Here we have 7 selenium vacancies, and for each one the table lists the outward shift of the neighbours, maximum shift of a host atom, defect formation energy and gap between filled and empty levels, all calculated with PBEsol in VASP 6.6.1.

```
crystal      crystal structure                                                       defect  mean outward shift of neighbours (Å)  max. shift of a host atom (Å)  defect formation energy (eV)  gap between filled and empty levels (eV)
Bi3SbSe6                     –            Se vacancy (site 1 of 6), sheet, cell of 19 atoms                                -0.073                           0.18                           1.5                                      0.41
BiSbSe3                      –  Se vacancy (next to 3 Bi and 3 Sb), sheet, cell of 34 atoms                                -0.106                           0.14                           1.8                                      0.44
Zn3Hg2Se3S2                R3m         Se vacancy (next to 1 Hg and 3 Zn), cell of 29 atoms                                -0.120                           1.58                           2.3                                      0.24
Hg2TeSe                    R3m                                 Se vacancy, cell of 27 atoms                                -0.144                           2.37                           1.3                                      0.00
Te5Se7                      P1                   Se vacancy (site 5 of 7), cell of 35 atoms                                -0.192                           0.45                           1.0                                      0.00
MgCd4Te2Se3                 Cm                  Se vacancy (next to 4 Cd), cell of 29 atoms                                -0.201                           0.87                           2.7                                      1.23
BaCu2Se2                I4/mmm                                 Se vacancy, cell of 24 atoms                                -0.306                           0.31                           2.6                                      0.49
```

Most of the time, the crystal with the higher defect formation energy is also the one with the larger gap between filled and empty levels. One exception is the Se vacancy in Zn3Hg2Se3S2 against the Se vacancy in Bi3SbSe6: the Se vacancy in Zn3Hg2Se3S2 has the higher defect formation energy (2.3 eV against 1.5 eV), yet its gap between filled and empty levels is smaller, 0.24 eV against 0.41 eV. Here we treat the defects as neutral, and the energies assume atoms are exchanged with the pure elements.